Each row of the table is one of 10 crystals of space group Pm-3m that contain carbon. The longitudinal speed of sound and lattice parameter a are given for each. The calculations used SevenNet-0 and were run in SevenNet.

| crystal | longitudinal speed of sound (km/s) | a (Å) |
|---|---|---|
| Gd3TiC | 3.84 | 5.007 |
| Zr3VC4 | 8.36 | 4.623 |
| Hf3VC4 | 6.39 | 4.551 |
| Nb3VC4 | 8.23 | 4.443 |
| Ta3VC4 | 6.37 | 4.426 |
| TaMo3C4 | 6.11 | 4.408 |
| Ti3VC4 | 10.07 | 4.293 |
| Co3PbC | 4.27 | 3.903 |
| ZnCo3C | 6.19 | 3.739 |
| AlCo3C | 6.93 | 3.722 |

In this table, knowing the longitudinal speed of sound of a crystal tells you little about its lattice parameter a. The two are not clearly linked.